Point defects in crystals that contain zirconium: maximum shift of a host atom, density of states near the Fermi level and defect formation energy

The table covers 13 point defects in crystals that contain zirconium. Each row gives the maximum shift of a host atom, density of states near the Fermi level and defect formation energy as calculated with PBE in GPAW 26.7.0.

| crystal | crystal structure | defect | max. shift of a host atom (Å) | DOS within 0.4 eV of the Fermi level (states/eV per atom) | defect formation energy (eV) |
|---|---|---|---|---|---|
| ZrHf3C4 | R-3m | Hf vacancy (site 1 of 2), cell of 31 atoms | 0.09 | 0.300 | 9.5 |
| ZrB2 | P6/mmm | B interstitial, cell of 25 atoms | 0.71 | 0.154 | 7.7 |
| Zr6CN3 | R3 | N vacancy (site 1 of 3), cell of 29 atoms | 0.09 | 0.590 | 3.5 |
| ZrHfMo4 | F-43m | Zr-on-Hf antisite, cell of 24 atoms | 0.01 | 0.620 | 0.1 |
| Zr3CN2 | I4/mmm | Zr vacancy (next to 4 C and 2 N), cell of 29 atoms | 0.12 | 0.267 | 5.9 |
| ZrMo2 | cubic Laves | Zr vacancy, cell of 23 atoms | 0.02 | 0.862 | 5.0 |
| ZrN | rock salt | Zr vacancy, cell of 31 atoms | 0.07 | 0.325 | 3.0 |
| ZrOs | CsCl type | Zr vacancy, cell of 31 atoms | 0.10 | 0.329 | 4.5 |
| ZrTiSi4 | Amm2 | Zr-on-Ti antisite, cell of 30 atoms | 0.07 | 0.275 | -0.2 |
| Zr2TiN3 | P-3m1 | N vacancy (next to 6 Zr), cell of 23 atoms | 0.04 | 0.406 | 3.2 |
| ZrVSi | P4/nmm | V vacancy, cell of 23 atoms | 0.03 | 0.692 | 2.9 |
| Zr2Al3In3 | P-4m2 | Al-on-In antisite (next to 4 Al, 4 In and 4 Zr), cell of 32 atoms | 0.07 | 0.486 | -0.4 |
| ZrCuSiAs | P4/nmm | As vacancy, cell of 31 atoms | 0.14 | 0.236 | 2.1 |

The B interstitial in ZrB2 has the largest maximum shift of a host atom in the table at 0.71 Å, and the Zr-on-Hf antisite in ZrHfMo4 the smallest maximum shift of a host atom at 0.01 Å. The density of states near the Fermi level and the maximum shift of a host atom tend to move in opposite directions in this table.

The trend breaks for the Zr vacancy in ZrOs and the Zr-on-Ti antisite in ZrTiSi4. Although the Zr vacancy in ZrOs has the higher density of states near the Fermi level of the two (0.329 states/eV per atom and 0.275 states/eV per atom), its maximum shift of a host atom is larger, at 0.10 Å against 0.07 Å. A further exception is the N vacancy in Zr6CN3 compared with the Zr vacancy in ZrN. Its density of states near the Fermi level is higher (0.590 states/eV per atom vs. 0.325 states/eV per atom), while its maximum shift of a host atom is larger (0.09 Å vs. 0.07 Å). The defect energies are for neutral defects, with atoms exchanged against the pure elements.